The table lists the mean nearest-neighbour distance, density and lattice parameter c of 7 crystals of the NiAs type that contain nitrogen. All values were calculated with PET-MAD-S 1.6 in UPET.

| crystal | mean nearest-neighbour distance (Å) | density (g/cm³) | c (Å) |
|---|---|---|---|
| WN | 2.1818 | 16.4 | 5.79 |
| TcN | 2.1465 | 9.6 | 5.60 |
| InN | 2.3496 | 8.3 | 5.65 |
| GaN | 2.1299 | 7.2 | 5.04 |
| VN | 2.0585 | 6.3 | 5.19 |
| YN | 2.4691 | 5.7 | 5.98 |
| AlN | 2.0322 | 4.1 | 4.86 |

On the whole, the lattice parameter c and the mean nearest-neighbour distance rise together, though not in every case. The tendency does not hold for WN and InN. With 5.79 Å, WN has a larger lattice parameter c than InN (5.65 Å), while its mean nearest-neighbour distance, 2.1818 Å, is smaller than that of InN (2.3496 Å). Along AlN 2.0322 Å, GaN 2.1299 Å, InN 2.3496 Å, where only one element changes down its group, the mean nearest-neighbour distance climbs step by step. YN has the largest mean nearest-neighbour distance in the table, at 2.4691 Å. AlN has the smallest mean nearest-neighbour distance, at 2.0322 Å.